For 7 crystals that contain platinum, minimum direct gaps were calculated with PBE, using FLEUR MaX-R8.1. The table gives the results. The crystal structures were relaxed beforehand with PBEsol. The mean atomic mass is not a calculated result. It follows from the formula.

```
crystal,minimum direct gap (eV),mean atomic mass (u)
Sr4PtO6 (R-3c),2.29,58.32
K2PtCl4 (P4/mmm),1.91,59.30
TiPtSi (half-Heusler),1.76,90.34
PtPb4O6 (R-3c),0.38,101.81
ScPtSb (half-Heusler),0.93,120.60
YPtSb (half-Heusler),0.39,135.25
Cs2PtI6 (Fm-3m),0.46,135.81
```

Mean atomic mass and minimum direct gap tend to move in opposite directions. A higher mean atomic mass usually comes with a smaller minimum direct gap. Against the trend, Cs2PtI6 has a higher mean atomic mass than PtPb4O6, 135.81 u against 101.81 u, and a minimum direct gap that is larger, 0.46 eV against 0.38 eV.